**Computed effective electron mass and band gap of crystals that contain oxygen**

The table lists effective electron mass and band gap for 12 crystals that contain oxygen, calculated at the r2SCAN level with the unnamed code. Before these calculations, all structures had been relaxed with LDA.

```
crystal           electron mass (mₑ)  band gap (eV)
ZrHfO4 (P-4m2)                  0.85           4.82
Zr3HfO8 (P-4m2)                 0.86           4.69
ScAlGa2O6 (Cm)                  0.40           4.23
LaScNb2O8 (C2)                  1.44           3.76
LaNb2AlO8 (C2)                  1.09           3.60
MgIn2SiO6 (I4/m)                0.26           1.47
ZnIn2SiO6 (I4/m)                0.28           1.35
RbVCrO6 (Imma)                  0.50           0.85
InBiSO2 (I4mm)                  0.68           0.72
In2CdSiO6 (I4/m)                0.31           0.63
NbSbO4 (Cmmm)                   0.25           0.38
NbAsO4 (Cmmm)                   0.21           0.30
```

ZrHfO4 has the largest band gap in the table (4.82 eV), and NbAsO4 has the smallest band gap (0.30 eV). Where the band gap is larger, the effective electron mass is mostly larger too. The tendency does not hold for ZrHfO4 and LaScNb2O8. With a larger band gap (4.82 eV against 3.76 eV), ZrHfO4 still has a smaller effective electron mass (0.85 mₑ against 1.44 mₑ). For the 4 crystals that contain indium, the mean band gap comes to 1.04 eV, while the other crystals give 2.83 eV.